What follows is a table of 15 crystals of four elements. For each, the volume per atom and effective electron mass come from calculations with PBE, carried out in CP2K.

```
crystal,structure,volume per atom (Å³),electron mass (mₑ)
Cs2KSbI6,Fm-3m,53.29,0.40
Cs4SnPb3I12,I4/m,50.63,0.18
TiCdSbN,P3m1,23.63,0.45
AlGaCu2Se4,P-3m1,23.37,0.11
TiZnCu2Se4,I-42m,22.87,1.13
ScAl2Ga3P6,P3m1,21.80,0.70
BaZr2PbO6,Pmm2,15.25,0.65
Ba2HfTiO6,Amm2,14.27,0.84
KLaSn2O6,Amm2,14.14,0.16
KLaSn2O6,P4/mmm,14.11,0.16
KLiTa2O6,Pmm2,12.70,0.49
YScGaN3,P3m1,12.03,0.37
ZrTiZn2O6,R-3,11.37,3.16
Hf2SiGeO8,Immm,10.78,0.39
HfSi2GeO8,P222_1,10.71,0.44
```

No crystal here exceeds ZrTiZn2O6 in effective electron mass, which reaches 3.16 mₑ, and none falls below AlGaCu2Se4, at 0.11 mₑ. Knowing the volume per atom of a crystal here tells us little about its effective electron mass. The 4 crystals that contain titanium have a mean effective electron mass of 1.40 mₑ, while the rest average 0.37 mₑ. Volumes calculated with PBE tend to be a little larger than measured ones, so the densities come out a little low.